Listed in the table are the Debye temperature and longitudinal speed of sound of 15 crystals of space group Cm, computed with PET-MAD-S 1.6 using the UPET code. The mean atomic mass, by contrast, is not a result of the calculations. It can be found from the formula.

```
crystal	elastic Debye temperature (K)	longitudinal speed of sound (km/s)	mean atomic mass (u)
ZrTaNb4N6	701	7.635	60.7
Al2GaPN2	670	8.422	30.4
ZrHfTi2N4	623	7.152	52.7
Mg10Al3In	379	5.695	31.3
ZnAl3Ga4	348	4.980	53.2
Al2In4As3N3	322	5.046	65.0
Al5In2Sb4AsP2	293	4.742	70.6
In7AsP6	274	4.590	76.0
Ir3Te5Se	249	3.869	143.7
GaGeSn2	209	3.505	94.9
Ba4CdSnAs4	191	3.312	108.0
BaMgI2F2	171	3.073	75.6
CsK3Se6	163	2.765	72.4
Cd6Te5Se	157	3.161	116.0
Ge2Pb2TeSe3	133	2.350	115.5
```

A higher longitudinal speed of sound and a higher Debye temperature tend to go together in these crystals, even if not every crystal fits the pattern. Look at Al2GaPN2 and ZrTaNb4N6 to see that the rule is not strict: Al2GaPN2 has a higher longitudinal speed of sound (8.422 km/s against 7.635 km/s), but a lower Debye temperature (670 K against 701 K). Taking the mean Debye temperature of the 4 crystals that contain nitrogen gives 579 K, and the same mean for all the others gives 233 K.